Calculations with optB88-vdW in CP2K gave the lattice parameter a, effective electron mass and effective hole mass shown below for 9 crystals of space group P3m1 that contain sulfur.

```json
[
  {"crystal": "Zn3Cd3Se5S", "a (Å)": 4.18, "electron mass (mₑ)": 0.070, "hole mass (mₑ)": 0.22},
  {"crystal": "Zn3HgSeS3", "a (Å)": 3.99, "electron mass (mₑ)": 0.089, "hole mass (mₑ)": 0.27},
  {"crystal": "Zn3CdSeS3", "a (Å)": 3.98, "electron mass (mₑ)": 0.123, "hole mass (mₑ)": 0.32},
  {"crystal": "Al4TeSeS2", "a (Å)": 3.78, "electron mass (mₑ)": 0.484, "hole mass (mₑ)": 0.32},
  {"crystal": "ZrPtS4", "a (Å)": 3.63, "electron mass (mₑ)": 0.613, "hole mass (mₑ)": 1.40},
  {"crystal": "WMoSeS3", "a (Å)": 3.23, "electron mass (mₑ)": 0.628, "hole mass (mₑ)": 0.79},
  {"crystal": "W3MoSe2S6", "a (Å)": 3.23, "electron mass (mₑ)": 0.686, "hole mass (mₑ)": 0.81},
  {"crystal": "BaZrS3", "a (Å)": 4.53, "electron mass (mₑ)": 0.899, "hole mass (mₑ)": 0.94},
  {"crystal": "BaTiS3", "a (Å)": 4.38, "electron mass (mₑ)": 0.962, "hole mass (mₑ)": 0.97}
]
```

Mean lattice parameter a: 3.73 Å for the 6 crystals that contain selenium, 4.18 Å for the rest. Sorting by lattice parameter a gives no clear ordering of the effective hole mass.

The calculations do not address whether these crystals can all be made. Some have not been made.